### Summary of density of states near the Fermi level and volume per atom for crystals of space group P3m1 that contain carbon

The table lists the density of states near the Fermi level and volume per atom of 19 crystals of space group P3m1 that contain carbon, calculated with rev-vdW-DF2 in VASP. Mean atomic masses are given for reference and were obtained from the formulae, not from the calculations.

| crystal | mean atomic mass (u) | DOS within 0.2 eV of the Fermi level (states/eV per atom) | volume per atom (Å³) |
|---|---|---|---|
| Ge2Pb5C3 | 122 | 0.29 | 23.4 |
| Hf2Ge2SnC | 105 | 0.51 | 21.4 |
| Mo3Sn2Pb2C3 | 98 | 0.49 | 19.3 |
| Ge2Sn3C | 86 | 0.29 | 23.5 |
| Zr2Ge2SnC | 76 | 0.56 | 21.8 |
| Zr2Mo3Sn2C3 | 74 | 0.67 | 18.0 |
| Si2SnPbC2 | 68 | 0.29 | 16.9 |
| SiSn4C3 | 67 | 0.32 | 18.0 |
| Ge2PbC3 | 65 | 0.19 | 14.4 |
| Ti2Ge2SnC | 62 | 0.57 | 19.0 |
| Si3Ge2PbC2 | 58 | 0.17 | 16.6 |
| Si2Ge2SnC | 55 | 0.27 | 18.4 |
| TiMoC | 52 | 0.62 | 12.5 |
| Si4Ge2PbC3 | 50 | 0.15 | 15.3 |
| Si4SnPbC4 | 49 | 0.19 | 14.9 |
| ZrSi2SnC2 | 48 | 0.34 | 15.1 |
| Si3Ge2SnC2 | 47 | 0.19 | 16.1 |
| ZrSi4Ge2C3 | 38 | 0.29 | 14.3 |
| NbSi3C4 | 28 | 0.32 | 11.4 |

A larger volume per atom mostly goes with a higher mean atomic mass. The tendency does not hold for Si3Ge2SnC2 compared with Ge2PbC3. With volume per atom values of 16.1 Å³ and 14.4 Å³, their mean atomic masses are 47 u and 65 u, so the mean atomic mass of Si3Ge2SnC2 is lower. Averaged over the 10 crystals that contain silicon, the volume per atom is 15.7 Å³. For the remaining crystals the average is 19.3 Å³.